# Computed density, lattice parameter a, band gap and lattice parameter b for crystals of space group Pnma that contain chlorine

Below are 7 crystals of space group Pnma that contain chlorine with their density, lattice parameter a, band gap and lattice parameter b. All values were calculated with rev-vdW-DF2 using VASP.

```
crystal  density (g/cm³)  a (Å)  band gap (eV)  b (Å)
BiSeCl              6.40  7.124          1.577  4.025
PbHClO              6.20  7.086          3.301  4.030
BiSCl               5.96  7.803          1.763  3.998
SnICl               5.00  8.439          2.317  4.385
GeICl               4.34  8.532          2.431  4.100
SbSCl               4.19  7.866          1.529  3.883
SnCl2               4.05  7.707          3.065  4.385
```

There is a general tendency here: the lattice parameter b is mostly larger where the band gap is larger. PbHClO doesn't follow this tendency: its band gap is larger than that of SnICl (3.301 eV against 2.317 eV), yet its lattice parameter b is smaller (4.030 Å against 4.385 Å).